# Distance to the site's neighbours and substitution energy for silicon-doped crystals

We calculated the distance to the site's neighbours and substitution energy of 7 silicon-doped crystals at the r2SCAN level with the unnamed code. The values are listed in the table below.

| crystal | crystal structure | defect | mean distance to neighbours (Å) | substitution energy (eV) |
|---|---|---|---|---|
| Cu3AsS4 | I-42m | Si-doped, cell of 32 atoms | 2.15 | −2.123 |
| FeCo | CsCl type | Si-doped, cell of 32 atoms | 2.49 | −0.612 |
| KInP2S7 | C2 | Si-doped, cell of 33 atoms | 2.13 | −0.085 |
| V2GaC | P6_3/mmc | Si-doped, cell of 32 atoms | 2.78 | 0.021 |
| Ga6Sb3As2P | Cm | Si-doped, cell of 24 atoms | 2.40 | 0.634 |
| AlB2 | P6/mmm | Si-doped, cell of 24 atoms | 2.40 | 2.267 |
| Nb2C | CdI2 type | Si-doped, cell of 27 atoms | 2.37 | 3.241 |

No clear relation between the distance to the site's neighbours and the substitution energy is apparent in this table. The distance to the site's neighbours ranges from 2.13 Å for Si-doped KInP2S7 to 2.78 Å for Si-doped V2GaC.

In all cases the defects carry no charge, and the energies assume that atoms are exchanged with the pure elements.